### Calculated minimum direct gaps for crystals of three elements

For 13 crystals of three elements, the minimum direct gaps were calculated with r2SCAN, using GPAW 26.7.0. The results are given in the following table. Before these calculations, the structures were relaxed with PBEsol, which is not the method used here. The mean atomic mass in the table is not a result of the calculations. It follows directly from the chemical formula.

```
crystal   structure  minimum direct gap (eV)  mean atomic mass (u)
GaInAs2       P-4m2                     0.35                  83.6
CaCd2As2      P-3m1                     0.84                  82.9
NaBiS2         R-3m                     1.94                  74.0
AlInAs2       P-4m2                     1.23                  72.9
KZnAs         P-6m2                     0.89                  59.8
Ca2AsBr       P-6m2                     1.71                  58.7
Nb2PbO6          R3                     3.16                  54.3
LaAlS3        I-4m2                     0.89                  52.4
InB5As6          Cm                     1.27                  51.5
LaNbO4        P-4m2                     2.42                  49.3
HfTiO4       P2_1/m                     4.14                  48.4
ScCu3S3         R-3                     1.39                  47.4
Na3InF6       Fm-3m                     5.72                  29.8
```

Among these crystals the minimum direct gap is largest for Na3InF6 (5.72 eV) and smallest for GaInAs2 (0.35 eV). A larger minimum direct gap mostly goes together with a lower mean atomic mass in this table.

One departure from this concerns NaBiS2 and LaAlS3. Although the minimum direct gap of NaBiS2 is larger, at 1.94 eV against 0.89 eV, its mean atomic mass is higher, at 74.0 u against 52.4 u. Averaged over the 6 crystals that contain arsenic, the minimum direct gap is 1.05 eV, against 2.81 eV for the remaining crystals.